# Overview of ionisation energy, electron affinity and minimum direct gap in films with (11-20) faces

The table lists the ionisation energy, electron affinity and minimum direct gap of 12 films with (11-20) faces, calculated with revTPSS in VASP 6.6.1. All structures had previously been relaxed with r2SCAN.

\begin{tabular}{lrrrrr}
\hline
crystal & crystal structure & film & ionisation energy (eV) & electron affinity (eV) & minimum direct gap (eV) \\
\hline
MgSe(11-20) & wurtzite & 10.6 Å & 6.29 & 3.14 & 3.2 \\
LiBC(11-20) & P6\_3/mmc & 4.1 Å & 3.84 & 3.49 & 0.7 \\
AgHF2(11-20) & R-3m & 5.5 Å & 5.72 & 3.55 & 2.2 \\
Al5SbAs3P(11-20) & R3m & 4.0 Å & 5.70 & 3.65 & 2.1 \\
InSb(11-20) & wurtzite & 9.2 Å & 4.81 & 3.70 & 1.2 \\
AlP(11-20) & wurtzite & 9.7 Å & 5.82 & 3.83 & 2.0 \\
MgHgTe2(11-20) & R3m & 6.9 Å & 5.30 & 3.86 & 1.4 \\
CdSe(11-20) & wurtzite & 6.4 Å & 5.88 & 3.92 & 2.0 \\
B3SbAs2(11-20) & P3m1 & 3.5 Å & 5.21 & 4.09 & 1.5 \\
AlInSbP(11-20) & R3m & 6.4 Å & 5.13 & 4.69 & 0.6 \\
Al3In2P5(11-20) & R3m & 6.0 Å & 5.53 & 4.86 & 0.7 \\
Al4SbAsP2(11-20) & R3m & 6.1 Å & 5.19 & 5.03 & 0.2 \\
\hline
\end{tabular}

MgSe(11-20) shows the largest minimum direct gap in the table (3.2 eV). The smallest minimum direct gap belongs to Al4SbAsP2(11-20) (0.2 eV). There is a positive tendency: where the ionisation energy is higher, the minimum direct gap is usually larger. Al4SbAsP2(11-20) is an exception to this: its ionisation energy is higher than that of LiBC(11-20) (5.19 eV against 3.84 eV), yet its minimum direct gap is smaller (0.2 eV against 0.7 eV). The ionisation energy is almost equal for B3SbAs2(11-20) and Al4SbAsP2(11-20), at 5.21 eV and 5.19 eV. Their minimum direct gap differs clearly, with 1.5 eV against 0.2 eV.